The table lists band gap, ionisation energy and electron affinity for 11 sheets that contain arsenic, calculated at the HSE06 level with VASP 6.6.1. Structures used here come from an earlier relaxation with PBEsol.

```
crystal     band gap (eV)  ionisation energy (eV)  electron affinity (eV)
AsCl3               3.891                     7.9                     4.0
As2Te2Se            1.376                     5.3                     3.9
SiAs                2.268                     5.7                     3.4
Si3As2P             2.204                     5.8                     3.6
Sb2As2Te5S          0.754                     4.8                     4.0
BiAsTe2Se           0.924                     5.3                     4.4
SbAsI6              2.688                     6.5                     3.8
AlBAs2              2.205                     5.5                     3.3
CdSnAs2S6           1.965                     6.2                     4.2
As2S3               2.852                     6.3                     3.4
BAs                 1.175                     5.2                     4.0
```

The band gaps span 0.754 eV (Sb2As2Te5S) to 3.891 eV (AsCl3). Crystals with a higher ionisation energy mostly have a larger band gap as well, though not without exception. CdSnAs2S6 and SiAs go against this tendency: CdSnAs2S6 has the higher ionisation energy (6.2 eV against 5.7 eV), yet its band gap is smaller (1.965 eV against 2.268 eV). For the 3 crystals that contain tellurium, the mean band gap comes to 1.018 eV, while the other crystals give 2.406 eV.